The values in the table are not measured but calculated: Debye temperature and Young's modulus for 10 crystals that contain beryllium, obtained with PET-MAD-S 1.6 in UPET 0.3.1. The mean atomic mass is not a result of the calculations. It follows directly from the chemical formula.

```json
[
  {"crystal": "Be2C", "structure": "antifluorite", "elastic Debye temperature (K)": 1628.37, "Young's modulus (GPa)": 470, "mean atomic mass (u)": 10.01},
  {"crystal": "Be2CdN2", "structure": "P-3m1", "elastic Debye temperature (K)": 596.76, "Young's modulus (GPa)": 213, "mean atomic mass (u)": 31.69},
  {"crystal": "Be2AlCuS4", "structure": "I-42m", "elastic Debye temperature (K)": 518.64, "Young's modulus (GPa)": 121, "mean atomic mass (u)": 29.60},
  {"crystal": "Be6Te5S", "structure": "Cm", "elastic Debye temperature (K)": 358.04, "Young's modulus (GPa)": 104, "mean atomic mass (u)": 60.34},
  {"crystal": "BeAgN", "structure": "P2_1/c", "elastic Debye temperature (K)": 362.00, "Young's modulus (GPa)": 101, "mean atomic mass (u)": 43.63},
  {"crystal": "BeTe", "structure": "wurtzite", "elastic Debye temperature (K)": 314.34, "Young's modulus (GPa)": 89, "mean atomic mass (u)": 68.31},
  {"crystal": "Zn6Be4Te6Se3S", "structure": "Pm", "elastic Debye temperature (K)": 266.19, "Young's modulus (GPa)": 70, "mean atomic mass (u)": 73.15},
  {"crystal": "KBeSb", "structure": "P6_3/mmc", "elastic Debye temperature (K)": 295.32, "Young's modulus (GPa)": 60, "mean atomic mass (u)": 56.62},
  {"crystal": "BeAg2GeS4", "structure": "I-4", "elastic Debye temperature (K)": 275.52, "Young's modulus (GPa)": 60, "mean atomic mass (u)": 53.20},
  {"crystal": "BeAg2PbS4", "structure": "I-42m", "elastic Debye temperature (K)": 225.31, "Young's modulus (GPa)": 51, "mean atomic mass (u)": 70.02}
]
```

As a rule, the Debye temperature and the Young's modulus rise together here, although the rule need not hold for every pair. Not every pair follows this. Although KBeSb has a higher Debye temperature than Zn6Be4Te6Se3S (295.32 K against 266.19 K), its Young's modulus is lower (60 GPa against 70 GPa). The highest Young's modulus in the table is that of Be2C, at 470 GPa. At the other end stands BeAg2PbS4, with 51 GPa.